### Computed Sommerfeld coefficient, maximum instantaneous d-shell moment and quasiparticle mass enhancement of crystals that contain manganese

The Sommerfeld coefficient, maximum instantaneous d-shell moment and quasiparticle mass enhancement shown in the table for 14 crystals that contain manganese are not measured but computed, using PBEsol+DMFT as implemented in w2dynamics 1.1.5 on the bands of Quantum ESPRESSO 7.5. The structures used here were not relaxed with the same method but had been relaxed beforehand with PBEsol. The calculations assume a paramagnet at 600 K.

| crystal | structure | Sommerfeld coefficient γ (mJ/(K²·mol of atoms)) | max. instantaneous moment of a d shell (μB) | mass enhancement |
|---|---|---|---|---|
| MnGa4 | Im-3m | 3.5 | 1.98 | 1.7 |
| Mn3N | P-6m2 | 2.3 | 2.12 | 1.5 |
| MnCrB2 | I-4m2 | 5.0 | 2.12 | 2.3 |
| MnCo | R-3m | 7.8 | 2.22 | 1.9 |
| MnAl2 | P4/mmm | 6.3 | 2.18 | 2.5 |
| Mn3Pt | Cu3Au type | 14.4 | 2.47 | 3.1 |
| Mn4Al3 | I4/mmm | 3.2 | 2.07 | 1.5 |
| Mn3Si | P6_3/mmc | 12.2 | 2.25 | 2.6 |
| Mn8Cr | I4/mmm | 11.2 | 2.23 | 2.1 |
| Mn3Ga | P6_3/mmc | 20.2 | 2.41 | 3.4 |
| MnB | I4_1/amd | 11.8 | 2.15 | 2.6 |
| MnFeB | P4/nbm | 5.9 | 1.99 | 1.8 |
| MnFeB | P4/mbm | 6.3 | 2.03 | 1.8 |
| Mn2NiS4 | C2/m | 7.5 | 2.21 | 2.7 |

The table suggests that the Sommerfeld coefficient follows the quasiparticle mass enhancement in the same direction, so that a larger quasiparticle mass enhancement generally goes along with a larger Sommerfeld coefficient. MnCrB2 and MnFeB (P4/mbm) run against this tendency. MnCrB2 has the larger quasiparticle mass enhancement (2.3 against 1.8), while its Sommerfeld coefficient of 5.0 mJ/(K²·mol of atoms) is smaller than the 6.3 mJ/(K²·mol of atoms) of MnFeB (P4/mbm).